Computed minimum direct gaps for a set of crystals of four elements

The table lists the minimum direct gaps of 8 crystals of four elements, calculated with PBE in FLEUR. The crystal structures were relaxed beforehand with r2SCAN. Mean atomic mass is determined by the formula and was not calculated.

```json
[
  {"crystal": "Ba2HfTiO6", "structure": "Fm-3m", "mean atomic mass (u)": 59.70, "minimum direct gap (eV)": 2.5},
  {"crystal": "SrTi2PbO6", "structure": "Fm-3m", "mean atomic mass (u)": 48.65, "minimum direct gap (eV)": 2.0},
  {"crystal": "ZrAl2PbO6", "structure": "I-42m", "mean atomic mass (u)": 44.84, "minimum direct gap (eV)": 2.8},
  {"crystal": "ScNbPb2O6", "structure": "P4/mmm", "mean atomic mass (u)": 64.83, "minimum direct gap (eV)": 1.5},
  {"crystal": "ZrTiPb2O6", "structure": "P4/mmm", "mean atomic mass (u)": 64.95, "minimum direct gap (eV)": 1.7},
  {"crystal": "BaTi2PbO6", "structure": "P4/mmm", "mean atomic mass (u)": 53.63, "minimum direct gap (eV)": 2.0},
  {"crystal": "BaHf2PbO6", "structure": "P4/mmm", "mean atomic mass (u)": 79.75, "minimum direct gap (eV)": 3.7},
  {"crystal": "BaZr2PbO6", "structure": "P4/mmm", "mean atomic mass (u)": 62.30, "minimum direct gap (eV)": 3.5}
]
```

No clear relation between minimum direct gap and mean atomic mass is apparent in this table. Down the group, the minimum direct gap rises at every step: BaTi2PbO6 2.0 eV, BaZr2PbO6 3.5 eV, BaHf2PbO6 3.7 eV. Averaged over the 4 crystals that contain barium, the minimum direct gap is 2.9 eV. The remaining crystals average 2.0 eV.